# Crystals that contain antimony: calculated band gap, Young's modulus and elastic constant C11

We calculated the band gap, Young's modulus and elastic constant C11 of 15 crystals that contain antimony with PBEsol in GPAW. The table gives the values. The mean atomic mass in the table was not a result of the calculations but followed from the formula of each crystal.

```json
[
  {"crystal": "Pb2SbF", "structure": "P4/mmm", "band gap (eV)": 0.00, "Young's modulus (GPa)": 55.15, "mean atomic mass (u)": 138.79, "C11 (GPa)": 101},
  {"crystal": "CrPtSb2", "structure": "P-3m1", "band gap (eV)": 0.00, "Young's modulus (GPa)": 102.73, "mean atomic mass (u)": 122.65, "C11 (GPa)": 138},
  {"crystal": "InSb", "structure": "wurtzite", "band gap (eV)": 0.00, "Young's modulus (GPa)": 53.40, "mean atomic mass (u)": 118.29, "C11 (GPa)": 74},
  {"crystal": "Ba4Sb2O", "structure": "I4/mmm", "band gap (eV)": 0.53, "Young's modulus (GPa)": 55.55, "mean atomic mass (u)": 115.55, "C11 (GPa)": 77},
  {"crystal": "KAg2Sb", "structure": "Heusler", "band gap (eV)": 0.00, "Young's modulus (GPa)": 31.70, "mean atomic mass (u)": 94.15, "C11 (GPa)": 61},
  {"crystal": "NbFeSb", "structure": "half-Heusler", "band gap (eV)": 0.53, "Young's modulus (GPa)": 228.84, "mean atomic mass (u)": 90.17, "C11 (GPa)": 341},
  {"crystal": "BaMg2Sb2", "structure": "P-3m1", "band gap (eV)": 0.78, "Young's modulus (GPa)": 64.21, "mean atomic mass (u)": 85.89, "C11 (GPa)": 75},
  {"crystal": "Sr3SbN", "structure": "Pm-3m", "band gap (eV)": 0.21, "Young's modulus (GPa)": 96.98, "mean atomic mass (u)": 79.73, "C11 (GPa)": 110},
  {"crystal": "Al3GaSb4", "structure": "P-43m", "band gap (eV)": 0.45, "Young's modulus (GPa)": 74.81, "mean atomic mass (u)": 79.71, "C11 (GPa)": 80},
  {"crystal": "VFeSb", "structure": "half-Heusler", "band gap (eV)": 0.32, "Young's modulus (GPa)": 178.11, "mean atomic mass (u)": 76.18, "C11 (GPa)": 310},
  {"crystal": "CsSbO3", "structure": "cubic perovskite", "band gap (eV)": 0.00, "Young's modulus (GPa)": 223.42, "mean atomic mass (u)": 60.53, "C11 (GPa)": 239},
  {"crystal": "Al4SbAs3", "structure": "P3m1", "band gap (eV)": 0.59, "Young's modulus (GPa)": 88.54, "mean atomic mass (u)": 56.81, "C11 (GPa)": 117},
  {"crystal": "Ca4SbAsO", "structure": "I4mm", "band gap (eV)": 1.06, "Young's modulus (GPa)": 91.51, "mean atomic mass (u)": 53.28, "C11 (GPa)": 118},
  {"crystal": "Na2Mg2SbP", "structure": "P4mm", "band gap (eV)": 0.82, "Young's modulus (GPa)": 49.09, "mean atomic mass (u)": 41.22, "C11 (GPa)": 75},
  {"crystal": "BSbO4", "structure": "I4_1/amd", "band gap (eV)": 1.65, "Young's modulus (GPa)": 320.43, "mean atomic mass (u)": 32.76, "C11 (GPa)": 429}
]
```

Of the crystals in the table, BSbO4 had the highest Young's modulus, at 320.43 GPa, and KAg2Sb the lowest Young's modulus, at 31.70 GPa. Crystals with a higher Young's modulus mostly had a higher elastic constant C11 as well. Against this tendency, BaMg2Sb2 had a higher Young's modulus than Pb2SbF (64.21 GPa against 55.15 GPa) but an elastic constant C11 that was lower (75 GPa against 101 GPa). Averaged over the 4 crystals that contain oxygen, the Young's modulus was 172.73 GPa. For the other crystals, the mean was 93.05 GPa.